For 7 crystals that contain germanium, we worked out the band gaps. The method was PBE, and the program was CP2K. The table shows the values. The structures used here come from an earlier relaxation with PBEsol. The mean atomic mass is fixed by the formula. The calculations do not change it.

```json
[
  {"crystal": "ScTaGe2O6", "structure": "Fm-3m", "band gap (eV)": 1.662, "mean atomic mass (u)": 46.72},
  {"crystal": "Hf2GeO6", "structure": "Immm", "band gap (eV)": 0.924, "mean atomic mass (u)": 58.40},
  {"crystal": "TiNiGe", "structure": "half-Heusler", "band gap (eV)": 0.683, "mean atomic mass (u)": 59.73},
  {"crystal": "Si5Ge", "structure": "P3m1", "band gap (eV)": 0.583, "mean atomic mass (u)": 35.51},
  {"crystal": "BaNi2GeAs", "structure": "C2/m", "band gap (eV)": 0.000, "mean atomic mass (u)": 80.45},
  {"crystal": "Si2Ge3Pb", "structure": "Imm2", "band gap (eV)": 0.000, "mean atomic mass (u)": 80.21},
  {"crystal": "LaTiGe2", "structure": "Cmcm", "band gap (eV)": 0.000, "mean atomic mass (u)": 83.01}
]
```

There is a trend in the table. Crystals with a larger band gap tend to have a lower mean atomic mass. The trend does not hold for Hf2GeO6 and Si5Ge. Hf2GeO6 has a band gap of 0.924 eV and Si5Ge one of 0.583 eV. Still, the mean atomic mass of Hf2GeO6 is higher: 58.40 u against 35.51 u.